The table lists 13 crystals of space group P4/mmm that contain aluminium together with their volume per atom and density, as calculated with PBE in VASP. The mean atomic mass is not a calculated result. It follows directly from the formula.

\begin{tabular}{lrrr}
\hline
crystal & volume per atom (Å³) & density (g/cm³) & mean atomic mass (u) \\
\hline
AlRu5 & 13.87 & 10.62 & 88.72 \\
TaAl3N4 & 9.30 & 7.10 & 39.74 \\
AlIn2N3 & 14.54 & 5.68 & 49.77 \\
YBe2Al2Au & 18.14 & 5.46 & 59.64 \\
GaAl3N4 & 8.78 & 4.89 & 25.84 \\
Al3NiSn & 18.95 & 4.53 & 51.67 \\
Ti3Al5Ni2 & 14.59 & 4.51 & 39.59 \\
YAlSe3 & 28.02 & 4.18 & 70.56 \\
Ti2Al & 17.38 & 3.91 & 40.91 \\
AlGa2N2 & 16.60 & 3.89 & 38.89 \\
LaAl5Cl & 23.01 & 3.19 & 44.18 \\
Sc5Al & 23.04 & 3.02 & 41.96 \\
RbAl2 & 43.68 & 1.77 & 46.48 \\
\hline
\end{tabular}

The density is highest for AlRu5 and lowest for RbAl2, with values of 10.62 g/cm³ and 1.77 g/cm³. As a rough rule here, the larger the volume per atom, the lower the density.

The trend does not hold for YBe2Al2Au compared with Ti3Al5Ni2. With 18.14 Å³ against 14.59 Å³, YBe2Al2Au has the larger volume per atom, but its density of 5.46 g/cm³ is higher than that of Ti3Al5Ni2, which is 4.51 g/cm³. Although the atoms of YBe2Al2Au take up more room than those of Ti3Al5Ni2, YBe2Al2Au is denser. Its mean atomic mass of 59.64 u, compared with 39.59 u for Ti3Al5Ni2, more than makes up for the larger volume, and that is the whole explanation.

PBE usually gives volumes slightly larger than measured, and so densities that are slightly too low.